## Computed band gaps across crystals of space group P3m1

This table holds calculated band gaps for 13 crystals of space group P3m1. The method was LDA, and the program was the unnamed code. The mean atomic mass is not a calculated result. It follows from the formula.

\begin{tabular}{lrr}
\hline
crystal & band gap (eV) & mean atomic mass (u) \\
\hline
AlSiCN & 3.3 & 20.3 \\
ZrSeS & 0.2 & 67.4 \\
MgO & 3.7 & 20.2 \\
SnSeS & 0.6 & 76.6 \\
PbI2 & 1.9 & 153.7 \\
HfSeS & 0.3 & 96.5 \\
MgZnO2 & 1.8 & 30.4 \\
Hg3Se2S & 0.0 & 132.0 \\
Al2Ga3N5 & 2.4 & 33.3 \\
CdZnS2 & 1.3 & 60.5 \\
TiSeS & 0.0 & 53.0 \\
InGa3N4 & 0.8 & 47.5 \\
ZnS & 2.1 & 48.7 \\
\hline
\end{tabular}

A higher mean atomic mass usually goes with a smaller band gap in this table. Not all pairs follow the trend. PbI2 has a higher mean atomic mass than TiSeS (153.7 u vs. 53.0 u). Its band gap is larger, though: 1.9 eV vs. 0.0 eV.

LDA usually gives band gaps that are smaller than measured values.